**Table of crystals of space group R3 with their band gap, density and volume per atom**

Here are 11 crystals of space group R3 with their band gap, density and volume per atom. The values come from r2SCAN calculations run in the unnamed plane-wave code.

```
crystal     band gap (eV)  density (g/cm³)  volume per atom (Å³)
Al4Pt3Ir            0.000           12.764                14.399
ZrHf3WMoN6          0.000           12.076                11.350
NaLiNbSbO6          3.435            5.082                11.128
CaMgSn2O6           3.472            5.395                12.243
ScCrFeCoO6          1.179            5.162                 9.900
Co3TeO6             0.744            6.230                10.672
Al4NiPt3            0.000           11.172                13.969
Sc5Ga3O12           4.955            4.777                10.880
LiNb2AgO6           2.575            5.649                11.658
Pd4Si3Ge            0.000            8.293                14.581
Li2NbVO6            2.952            4.210                10.006
```

Crystals with a higher density mostly have a larger volume per atom as well, though not in every case. It doesn't hold for ZrHf3WMoN6 and CaMgSn2O6. With 12.076 g/cm³ against 5.395 g/cm³, ZrHf3WMoN6 has the higher density of the two, yet its volume per atom (11.350 Å³) is smaller than that of CaMgSn2O6 (12.243 Å³). For reference: take the mean atomic mass in u, divide by the volume per atom in Å³, and multiply by 1.6605. That gives the density in g/cm³. The largest volume per atom here belongs to Pd4Si3Ge, at 14.581 Å³. The smallest volume per atom belongs to ScCrFeCoO6, at 9.900 Å³. For the 7 crystals that contain oxygen, the mean volume per atom is 10.927 Å³. For all the others it is 13.575 Å³.